## Results for crystals that contain silicon: formation energy, minimum direct gap and volume per atom

This table contains formation energy, minimum direct gap and volume per atom of 14 crystals that contain silicon. The values come from AM05 calculations run in SIESTA 5.4.2. The mean atomic mass is not a calculated result. It follows from the chemical formula.

\begin{tabular}{lrrrrr}
\hline
crystal & structure & mean atomic mass (u) & formation energy (eV/atom) & minimum direct gap (eV) & volume per atom (Å³) \\
\hline
SiO2 & I4\_1/amd & 20.0 & -2.655 & 6.5 & 8.71 \\
SiO2 & Cmcm & 20.0 & -2.701 & 6.2 & 18.19 \\
MgSiN2 & R-3m & 20.1 & -1.179 & 5.0 & 8.56 \\
La2CdSiO6 & R-3 & 51.4 & -2.774 & 4.1 & 12.33 \\
Mg2TiSiO6 & Cm & 22.1 & -2.824 & 3.8 & 10.99 \\
Mg4SiGeO8 & P3m1 & 23.3 & -2.509 & 3.7 & 10.99 \\
Si3SnO8 & P3m1 & 27.6 & -2.214 & 2.9 & 19.99 \\
SiC & R3m & 20.0 & 0.411 & 2.8 & 10.54 \\
Mg2SiSnO6 & Cm & 29.1 & -2.242 & 2.1 & 11.92 \\
In2CdSiO6 & R-3 & 46.6 & -1.694 & 1.3 & 11.52 \\
VCoSi & half-Heusler & 46.0 & -0.602 & 1.0 & 12.89 \\
Ag4SiGeS6 & P1 & 60.4 & -0.318 & 0.7 & 21.31 \\
Si7Ge9 & Cm & 53.1 & 0.017 & 0.6 & 21.93 \\
Si14GeSn & P-42m & 36.5 & 0.040 & 0.2 & 21.18 \\
\hline
\end{tabular}

- A higher formation energy mostly goes with a smaller minimum direct gap in this table.
- The tendency does not hold for SiO2 (I4_1/amd) compared with Mg2TiSiO6. With formation energy values of -2.655 eV/atom and -2.824 eV/atom, their minimum direct gaps are 6.5 eV and 3.8 eV, so the minimum direct gap of SiO2 (I4_1/amd) is larger.
- A second exception is MgSiN2 against Mg4SiGeO8: the formation energy of MgSiN2 is higher (-1.179 eV/atom against -2.509 eV/atom), yet its minimum direct gap is larger (5.0 eV against 3.7 eV).
- The formation energy ranges from -2.824 eV/atom for Mg2TiSiO6 to 0.411 eV/atom for SiC.
- Of the crystals listed, 8 contain oxygen. Their mean formation energy is -2.452 eV/atom, against -0.272 eV/atom for the others.

These calculations do not show whether all of these crystals can be made. Some of them exist only on paper.